**Computed change in volume per atom and distance to the site's neighbours for a set of point defects in crystals that contain silicon**

For 12 point defects in crystals that contain silicon, the change in volume per atom and distance to the site's neighbours were calculated with PBE using CP2K, and the results are gathered in the following table.

```
crystal    crystal structure                                                             defect  change in volume (%)  mean distance to neighbours (Å)
CoPtSi2               Pmc2_1                                                             25% In                  9.09                            2.686
HfSiS                 P4/nmm  Pb-doped, −1% biaxial strain in the (001) plane, cell of 24 atoms                  3.46                            2.876
SiGe3                  P-4m2                                         As-doped, cell of 32 atoms                  1.48                            2.550
CoNi4Si10             I4/mmm                                                              5% As                  1.44                            2.612
Si3Ge4Sn                Amm2                                         As-doped, cell of 32 atoms                  0.82                            2.556
SiGe5                  I-4m2                                         Al-doped, cell of 30 atoms                  0.77                            2.495
TaSi3Ge4               P-43m                                                           16.7% Al                  0.74                            2.511
V3Si                   Pm-3n                                                           12.5% Zn                  0.62                            2.681
Si                     I-43m                                         Ga-doped, cell of 46 atoms                  0.48                            2.445
TaSiC2                  P3m1                  5.56% N, +4.5% biaxial strain in the (0001) plane                  0.29                            2.081
SiSn                    R-3m                                                           12.5% Al                 −3.61                            2.587
SiGe             zinc blende                                                            12.5% C                 −7.73                            2.096
```

The largest change in volume per atom in the table is found for CoPtSi2 with 25% In, namely 9.09 %, and the smallest for SiGe with 12.5% C, namely −7.73 %. In most cases, a crystal whose change in volume per atom is larger than that of another also has the larger distance to the site's neighbours of the two, though some pairs depart from this pattern. The comparison between As-doped SiGe3 and V3Si with 12.5% Zn does not fit this picture. The change in volume per atom of As-doped SiGe3 is 1.48 %, larger than the 0.62 % of V3Si with 12.5% Zn, but the distance to the site's neighbours of As-doped SiGe3 is smaller, at 2.550 Å compared with 2.681 Å. Another case runs against the trend. Although the change in volume per atom of Al-doped SiGe5 is larger than that of SiSn with 12.5% Al (0.77 % versus −3.61 %), the distance to the site's neighbours of Al-doped SiGe5 is smaller, at 2.495 Å compared with 2.587 Å.